# Films with (10-10) faces: electron affinity, ionisation energy and minimum direct gap

We calculated the electron affinity, ionisation energy and minimum direct gap of 15 films with (10-10) faces with PBE0@PBE, using GPAW. The values are collected below. The crystal structures were relaxed beforehand with PBEsol.

| crystal | crystal structure | film | electron affinity (eV) | ionisation energy (eV) | minimum direct gap (eV) |
|---|---|---|---|---|---|
| BeO(10-10) | wurtzite | 9.3 Å | 0.76 | 8.790 | 8.1 |
| YF3(10-10) | P-3m1 | 13.6 Å | 0.97 | 11.158 | 10.3 |
| BaCl2(10-10) | P-62m | 20.7 Å | 1.50 | 8.218 | 6.7 |
| BN(10-10) | – | 9 Å, B at the surface | 1.64 | 7.596 | 7.0 |
| SiC(10-10) | wurtzite | 13.3 Å, H-capped | 1.69 | 5.904 | 4.6 |
| NaSrAs(10-10) | P-62m | 13.5 Å | 1.87 | 3.561 | 1.7 |
| Rb2LiRhCl6(10-10) | P-3m1 | 17.9 Å | 2.66 | 6.790 | 4.1 |
| ZnTe(10-10) | wurtzite | 11.1 Å | 2.74 | 6.011 | 3.3 |
| MgS(10-10) | P6_3mc | 10.4 Å | 2.97 | 7.219 | 4.3 |
| CdS(10-10) | wurtzite | 3.6 Å | 3.07 | 6.727 | 3.7 |
| Zn2SeS(10-10) | P6_3mc | 6.7 Å | 3.07 | 6.685 | 3.6 |
| MgZnO2(10-10) | R-3m | 3.5 Å | 3.32 | 7.166 | 3.9 |
| AlP(10-10) | wurtzite | 13.4 Å | 3.38 | 6.521 | 3.4 |
| Mg6Te5Se(10-10) | P-3m1 | 3.6 Å | 3.39 | 5.343 | 1.9 |
| GaSb(10-10) | – | 8 Å, Sb at the surface | 3.42 | 5.161 | 1.9 |

Across the table the minimum direct gap ranges from 1.7 eV for NaSrAs(10-10) to 10.3 eV for YF3(10-10). Crystals with a larger minimum direct gap mostly have a higher ionisation energy as well. SiC(10-10) and CdS(10-10) break the pattern. SiC(10-10) has the larger minimum direct gap, 4.6 eV to 3.7 eV, but its ionisation energy is lower, 5.904 eV to 6.727 eV.